Calculated volume per atom, formation energy and density of states near the Fermi level of crystals of space group Pmm2

The table lists the calculated volume per atom, formation energy and density of states near the Fermi level of 18 crystals of space group Pmm2, obtained with PBEsol in VASP 6.6.1.

| crystal | volume per atom (Å³) | formation energy (eV/atom) | DOS within 0.2 eV of the Fermi level (states/eV per atom) |
|---|---|---|---|
| AlInSbN | 20.427 | -0.17 | 0.3 |
| Zr3TaSi3Ge | 17.291 | -0.53 | 0.5 |
| HfVSiGe | 15.707 | -0.33 | 0.7 |
| TiTa2NbSi4 | 15.350 | -0.42 | 0.4 |
| AlCd3Ni3As | 15.308 | -0.02 | 0.4 |
| TaVGe2 | 15.295 | -0.21 | 0.5 |
| Ti2WMoSi4 | 14.326 | -0.42 | 0.4 |
| TiNbAl2Cu4 | 13.728 | -0.13 | 0.7 |
| WSeO6 | 13.404 | -1.12 | 0.4 |
| CrWO6 | 13.313 | -1.80 | 0.2 |
| MnCoAs | 12.362 | -0.19 | 0.6 |
| AlCu6Ge | 12.118 | -0.12 | 0.3 |
| GaCuSn2O6 | 11.895 | -1.26 | 0.2 |
| FeCoNiPd | 11.792 | 0.03 | 1.0 |
| Zr2HfMoN4 | 11.206 | -1.57 | 0.4 |
| FeCo2Ni | 10.537 | 0.02 | 0.9 |
| HfNb2VN4 | 10.148 | -1.42 | 0.4 |
| Fe3Co | 9.805 | 0.03 | 1.4 |

The volume per atom ranges from 9.805 Å³ for Fe3Co to 20.427 Å³ for AlInSbN. No clear relation between volume per atom and density of states near the Fermi level appears in these data. With almost equal volume per atom (11.895 Å³ vs. 11.792 Å³), GaCuSn2O6 and FeCoNiPd still differ clearly in density of states near the Fermi level (0.2 states/eV per atom vs. 1.0 states/eV per atom).